The gap between filled and empty levels and maximum atomic spin moment of point defects in crystals that contain oxygen as calculated

Listed here are the gap between filled and empty levels and maximum atomic spin moment of 11 point defects in crystals that contain oxygen, each value calculated with DD-RSH-CAM in VASP. I had relaxed the crystal structures with r2SCAN before these calculations.

| crystal | crystal structure | defect | gap between filled and empty levels (eV) | max. spin moment of an atom (μB) |
|---|---|---|---|---|
| BiFeO3 | R3c | Pd-doped, cell of 30 atoms | 0.0 | 4.34 |
| HfO2 | P2_1/c | Cd-doped, cell of 24 atoms | 2.2 | 0.70 |
| SrTiO3 | cubic perovskite | In-doped, cell of 40 atoms | 1.6 | 0.57 |
| Al2O3 | R-3c | Li-doped, cell of 40 atoms | 1.7 | 0.50 |
| BaAl2O4 | P6_322 | P-doped, cell of 42 atoms | 2.8 | 0.36 |
| YAlO3 | Pnma | Pb-doped, cell of 40 atoms | 2.5 | 0.36 |
| LiNbO3 | R3c | 7.14% Te | 1.8 | 0.25 |
| SiO2 | rutile | 6.25% H | 2.9 | 0.22 |
| In2CdO4 | spinel | 25% Mg | 0.0 | 0.16 |
| ZnSiO3 | R-3 | In-doped, cell of 40 atoms | 0.0 | 0.16 |
| InGaZnO4 | R3m | Ca-doped, cell of 28 atoms | 0.0 | 0.12 |

The 3 crystals that contain aluminium have a mean gap between filled and empty levels of 2.3 eV, the others one of 1.1 eV. Knowing the gap between filled and empty levels of a crystal in this table tells little about its maximum atomic spin moment.